The table lists mean nearest-neighbour distance and formation energy for 9 crystals that contain silver, calculated with PBE+D3 in CP2K 2026.2. Mean atomic mass is fixed by the formula, so it is not a result of these calculations.

| crystal | structure | mean atomic mass (u) | mean nearest-neighbour distance (Å) | formation energy (eV/atom) |
|---|---|---|---|---|
| AgBiO3 | R-3 | 73.0 | 2.202 | −0.579 |
| In2CuAgS4 | I-4 | 66.2 | 2.379 | −0.581 |
| Ag4Te6CO | P-62m | 102.1 | 2.418 | 0.282 |
| Ag2O | antifluorite | 77.2 | 2.476 | 0.175 |
| Ag2S | antifluorite | 82.6 | 2.669 | −0.038 |
| CuAgHgI4 | P222 | 125.7 | 2.697 | −0.448 |
| AgAuTe4 | P2/c | 135.9 | 2.741 | −0.038 |
| Ag2Se | I4/mmm | 98.2 | 2.762 | −0.013 |
| Ag2Te | I4/mmm | 114.4 | 2.903 | 0.027 |

Ag2Te has the largest mean nearest-neighbour distance in the table, 2.903 Å, and AgBiO3 the smallest, 2.202 Å. Crystals with a larger mean nearest-neighbour distance mostly have a higher mean atomic mass as well. An exception: Ag2S has a larger mean nearest-neighbour distance than Ag4Te6CO (2.669 Å against 2.418 Å), while its mean atomic mass is lower (82.6 u against 102.1 u). These results say nothing about whether every listed crystal can be made, and some have never existed outside of paper.